## Calculated band gaps of crystals that contain magnesium

The band gaps of 19 crystals that contain magnesium were calculated with rSCAN in VASP and are listed below. Structural relaxation was done separately, with r2SCAN. The mean atomic mass is not a calculated result. It follows from the formula.

| crystal | structure | band gap (eV) | mean atomic mass (u) |
|---|---|---|---|
| KMgScH6 | P-6m2 | 1.44 | 12.7 |
| KYMgH6 | P3m1 | 2.29 | 17.6 |
| MgO | rock salt | 5.70 | 20.2 |
| KLaMgH6 | P3m1 | 3.18 | 23.2 |
| Mg2Si | antifluorite | 0.43 | 25.6 |
| MgZn3O4 | Cm | 1.92 | 35.6 |
| MgMoN2 | P-6m2 | 0.00 | 37.1 |
| CaMgCdO3 | C2/m | 2.17 | 37.5 |
| Y2MgO4 | I4/mmm | 3.61 | 38.0 |
| Sr2MgGe2O7 | P-42_1m | 4.32 | 38.1 |
| MgIn2O4 | I4/mmm | 0.00 | 45.4 |
| MgRuP2 | R3m | 0.00 | 46.8 |
| MgScGe | P6_3/mmc | 0.00 | 47.3 |
| MgSnS2 | Pmmm | 0.00 | 51.8 |
| La2MgO4 | I4/mmm | 2.87 | 52.3 |
| MgHf2O5 | Cmcm | 5.48 | 57.7 |
| CaMg2Sb2 | P-3m1 | 1.14 | 66.4 |
| MgSnAs2 | I-42d | 0.94 | 73.2 |
| Mg2ZnCdTe4 | P3m1 | 1.60 | 92.1 |

In this table, mean atomic mass and band gap show no clear relation. Of the crystals, 8 contain oxygen. Their mean band gap is 3.26 eV, against 1.00 eV for the others.